Calculated gap between filled and empty levels and outward shift of the neighbours for molybdenum vacancies in crystals that contain oxygen

The table lists the gap between filled and empty levels and outward shift of the neighbours of 6 molybdenum vacancies in crystals that contain oxygen, calculated with PBEsol in the unnamed code.

```
crystal      crystal structure                                      defect  gap between filled and empty levels (eV)  mean outward shift of neighbours (Å)
Na2MoO4                 spinel                Mo vacancy, cell of 27 atoms                                      1.91                                 -0.49
Ba3SrMo4O16                 P1  Mo vacancy (site 3 of 4), cell of 23 atoms                                      0.77                                 -0.05
MoO3                    P2_1/c  Mo vacancy (site 1 of 2), cell of 31 atoms                                      0.76                                 -0.50
CaMo2PbO8                  I-4  Mo vacancy (site 2 of 2), cell of 23 atoms                                      0.57                                  0.50
CoMoTeO6                     –         Mo vacancy, sheet, cell of 35 atoms                                      0.16                                 -0.09
WMoO6                     P4cc                Mo vacancy, cell of 31 atoms                                      0.11                                 -0.41
```

Sorting the rows by gap between filled and empty levels leaves the outward shift of the neighbours without any recognisable pattern. The gap between filled and empty levels hardly separates the Mo vacancy in Ba3SrMo4O16 (0.77 eV) from the Mo vacancy in MoO3 (0.76 eV). Their outward shifts of the neighbours, -0.05 Å and -0.50 Å, are clearly apart.